**Table of volume per atom and formation energy for crystals that contain tungsten**

The values in the table are computed ones: the volume per atom and formation energy of 18 crystals that contain tungsten, from vdW-DF-cx runs in SIESTA 5.4.2. We list the mean atomic mass as well, but it is fixed by the formula and not computed in these runs. Calculations of this kind do not tell us whether all of these crystals can actually be made. Some of them exist only on paper.

```
crystal,structure,mean atomic mass (u),volume per atom (Å³),formation energy (eV/atom)
Ni2W3,P4/mmm,133.78,13.680,0.0957
PtWTe2Se2,Pm,132.01,23.689,-0.0899
WMo2,Fmmm,125.25,15.640,0.0004
LiW6Se8,R-3,116.12,20.258,-0.3806
WSnSe4,P-6m2,103.07,22.672,-0.2294
TaNbWP3,Cm,91.77,15.293,-0.8365
PtW3S8,P-6m2,83.59,17.893,-0.7278
NbWTeS3,Pmm2,83.42,20.317,-0.9270
HfW3S8,P-6m2,82.21,18.521,-1.1097
Nb2W2TeSeS6,Pm,79.37,19.717,-0.9959
WO2,rutile,71.95,11.075,-2.0730
WSnS4,P-3m1,71.80,19.662,-0.6404
Ti3Al2W3C4,P3m1,66.43,12.177,-0.5936
YAgW2O8,C2/m,57.70,12.644,-2.4603
WMoN2F2,P-6m2,57.63,11.889,-0.5555
WSnO5,I4mm,54.65,18.951,-1.7205
WMoO6,Amm2,46.97,12.471,-2.2163
CrWO6,Imma,41.48,14.270,-1.8950
```

Among these crystals, YAgW2O8 has the lowest formation energy, -2.4603 eV/atom, while Ni2W3 has the highest formation energy, 0.0957 eV/atom. Crystals with a higher formation energy tend to have a higher mean atomic mass as well, though this is not a strict rule. The tendency does not hold for WMoN2F2 and HfW3S8. The formation energy of WMoN2F2 is higher, -0.5555 eV/atom compared with -1.1097 eV/atom, but its mean atomic mass, 57.63 u, is lower than that of HfW3S8, 82.21 u. Ti3Al2W3C4 and NbWTeS3 do not follow the tendency either. With -0.5936 eV/atom for Ti3Al2W3C4 and -0.9270 eV/atom for NbWTeS3, the formation energy is higher for Ti3Al2W3C4, while the mean atomic mass is lower for Ti3Al2W3C4, at 66.43 u against 83.42 u. The 5 crystals that contain oxygen have a mean formation energy of -2.0730 eV/atom, the others one of -0.5377 eV/atom.